### Computed band gap and effective hole mass for crystals that contain tantalum

The table below collects the band gap and effective hole mass for 7 crystals that contain tantalum, computed with PBEsol in CP2K 2026.2. Just so it's clear where the structures come from, they had been relaxed with r2SCAN beforehand, not with the method used for these values.

<table>
<tr><th>crystal</th><th>structure</th><th>band gap (eV)</th><th>hole mass (mₑ)</th></tr>
<tr><td>Ta2MoO8</td><td>Cmm2</td><td>1.2</td><td>2.270</td></tr>
<tr><td>LuYSc2Ta4O16</td><td>C2</td><td>3.8</td><td>2.060</td></tr>
<tr><td>La3Y3Ta2O14</td><td>C2</td><td>3.6</td><td>1.955</td></tr>
<tr><td>YTaO4</td><td>C2/c</td><td>4.1</td><td>1.833</td></tr>
<tr><td>Lu2TaNbO8</td><td>P2</td><td>3.5</td><td>1.727</td></tr>
<tr><td>Sr2ScTaO6</td><td>P4/mmm</td><td>1.4</td><td>1.470</td></tr>
<tr><td>TaInPb2O6</td><td>I4/m</td><td>2.2</td><td>0.874</td></tr>
</table>

Of all the crystals here, Ta2MoO8 gives the largest effective hole mass, 2.270 mₑ, and TaInPb2O6 the smallest effective hole mass, 0.874 mₑ. There is no obvious connection in this table between the band gap of a crystal and its effective hole mass. Here the calculations say nothing about whether each crystal can be made. Some of them exist only on paper.